Below are the distance to the site's neighbours, substitution energy, change in volume per atom and maximum gap near the Fermi level of 6 point defects in crystals that contain oxygen. All values come from PW91 calculations run in SIESTA 5.4.2.

| crystal | crystal structure | defect | mean distance to neighbours (Å) | substitution energy (eV) | change in volume (%) | max. gap near the Fermi level (eV) |
|---|---|---|---|---|---|---|
| Ba2ZrTiO6 | Fm-3m | Pb-doped, cell of 40 atoms | 2.91 | 4.47 | -0.41 | 2.29 |
| Na2CaOF2 | P4/mmm | Ag-doped, cell of 24 atoms | 2.39 | 2.22 | -0.12 | 2.28 |
| Zn2SiO4 | I-42d | In-doped, cell of 28 atoms | 2.07 | 6.54 | 5.33 | 2.13 |
| ZrHf2TiO8 | Pmm2 | N-doped, cell of 24 atoms | 1.97 | 4.90 | 0.69 | 1.82 |
| Cd2As2O7 | C2/m | Cl-doped, cell of 33 atoms | 2.82 | 1.05 | 2.81 | 1.16 |
| WMoO6 | P4mm | Nb-doped, cell of 32 atoms | 1.94 | -0.96 | 0.90 | 0.42 |

Looking at the distance to the site's neighbours, Pb-doped Ba2ZrTiO6 comes out on top with 2.91 Å, and Nb-doped WMoO6 comes last with 1.94 Å. There is a tendency for a larger distance to the site's neighbours to come with a larger maximum gap near the Fermi level, with some exceptions. The trend does not hold for Cl-doped Cd2As2O7 and In-doped Zn2SiO4. The distance to the site's neighbours is 2.82 Å for Cl-doped Cd2As2O7 and 2.07 Å for In-doped Zn2SiO4, while the maximum gap near the Fermi level is 1.16 eV for Cl-doped Cd2As2O7, which is smaller than the 2.13 eV of In-doped Zn2SiO4. N-doped ZrHf2TiO8 and Nb-doped WMoO6 have nearly the same distance to the site's neighbours (1.97 Å and 1.94 Å), but clearly different maximum gaps near the Fermi level: 1.82 eV for N-doped ZrHf2TiO8 and 0.42 eV for Nb-doped WMoO6. These are neutral defects, and the energies refer to exchange of atoms with the pure elements.